**Calculated density, formation energy and mean nearest-neighbour distance for crystals of space group C2 that contain fluorine**

Here you will find 10 crystals of space group C2 that contain fluorine together with their density, formation energy and mean nearest-neighbour distance. Every value comes from a PBEsol calculation run in VASP 6.6.1.

```
crystal      density (g/cm³)  formation energy (eV/atom)  mean nearest-neighbour distance (Å)
Re2N3F3                 7.75                       -0.84                                 1.86
In4N3F3                 6.60                       -0.92                                 2.16
CsRbRe2N4F4             5.61                       -1.06                                 2.00
Nb2Ag2N3F3              6.55                       -1.26                                 2.03
LiNb2AgN3F3             5.19                       -1.59                                 1.94
Li2Nb2N3F3              4.28                       -1.89                                 1.90
Al4N3F3                 3.54                       -2.02                                 1.87
MgZnCo2F10              3.91                       -2.19                                 1.90
MgV2ZnF10               3.68                       -2.83                                 1.92
K4ZrHfF12               4.24                       -3.46                                 2.21
```

Crystals with a higher formation energy tend to have a higher density as well, though not in every case. One exception is Al4N3F3. Its formation energy is higher than that of K4ZrHfF12 (-2.02 eV/atom against -3.46 eV/atom), yet its density is lower (3.54 g/cm³ against 4.24 g/cm³). Averaged over the 7 crystals that contain nitrogen, the density is 5.65 g/cm³. For the remaining crystals it is 3.94 g/cm³. The highest density in this set belongs to Re2N3F3 (7.75 g/cm³). The lowest belongs to Al4N3F3 (3.54 g/cm³).